Crystals that contain barium and their densities

Listed here are 9 crystals that contain barium with their densities. The values come from calculations with MACE-MPA-0, run in MACE. Mean atomic masses in the table come directly from the formulas, not from the calculations.

```
crystal	structure	mean atomic mass (u)	density (g/cm³)
Ba2PbO4	Pbam	77.98	6.98
BaCaHfTiO6	I-4	49.98	6.30
BaSn3	P6_3/mmc	123.37	6.33
Ba2SrWO6	R-3	64.21	6.43
Ba2Sn	Pnma	131.12	5.01
Ba2YCu3O7	Pmmm	51.25	6.18
Ba3Ta2ZnO9	P-3m1	65.55	7.64
BaCaZrTiO6	F-43m	41.25	5.03
Ba3AlAs3	Cmce	94.82	4.76
```

Of the crystals listed, Ba3Ta2ZnO9 has the highest density, 7.64 g/cm³, and Ba3AlAs3 the lowest, 4.76 g/cm³. In this set, the density does not follow the mean atomic mass in any recognizable way. The 6 crystals that contain oxygen have a mean density of 6.43 g/cm³. The others average 5.37 g/cm³.